Log entry: distance to the site's neighbours and substitution energy of indium-doped crystals

This entry collects distance to the site's neighbours and substitution energy of 14 indium-doped crystals. We calculated everything with PET-MAD-S 1.6+D3(BJ), using UPET.

```
crystal      crystal structure                      defect  mean distance to neighbours (Å)  substitution energy (eV)
LiGaPb2O6                P-31m  In-doped, cell of 30 atoms                             2.17                    -0.936
MgGeAs2                  I-42d  In-doped, cell of 32 atoms                             2.60                    -0.175
Cd6SeS5                     Cm  In-doped, cell of 36 atoms                             2.54                     0.111
Ga3AgAs2Se2              P-4m2  In-doped, cell of 32 atoms                             2.59                     0.141
Sn4Se5S3                    Cm  In-doped, cell of 24 atoms                             2.68                     0.163
GaAl3As4                 P-43m  In-doped, cell of 32 atoms                             2.60                     0.211
ZnCd3Te2Se2               P3m1  In-doped, cell of 32 atoms                             2.78                     0.228
Cd5HgS6                     Pm  In-doped, cell of 24 atoms                             2.50                     0.269
HfSn3SeS7                   Pm  In-doped, cell of 24 atoms                             2.63                     0.379
ZnTe               zinc blende  In-doped, cell of 32 atoms                             2.79                     0.474
Ba2TiSnO6                Fm-3m  In-doped, cell of 40 atoms                             2.14                     1.526
HfTiSi2C4                 P3m1  In-doped, cell of 32 atoms                             2.19                     2.670
WMoS4                    P-6m2  In-doped, cell of 24 atoms                             2.55                     4.198
HfSnS4                    P3m1  In-doped, cell of 24 atoms                             2.61                     4.624
```

There is no obvious pattern linking distance to the site's neighbours to substitution energy among these crystals. Of all crystals in the table, In-doped HfSnS4 has the highest substitution energy (4.624 eV) and In-doped LiGaPb2O6 the lowest substitution energy (-0.936 eV). Mean substitution energy: 2.558 eV for the 3 crystals that contain hafnium, 0.565 eV for all others. For the record: neutral defects only, and the energies assume atoms are exchanged with the pure elements.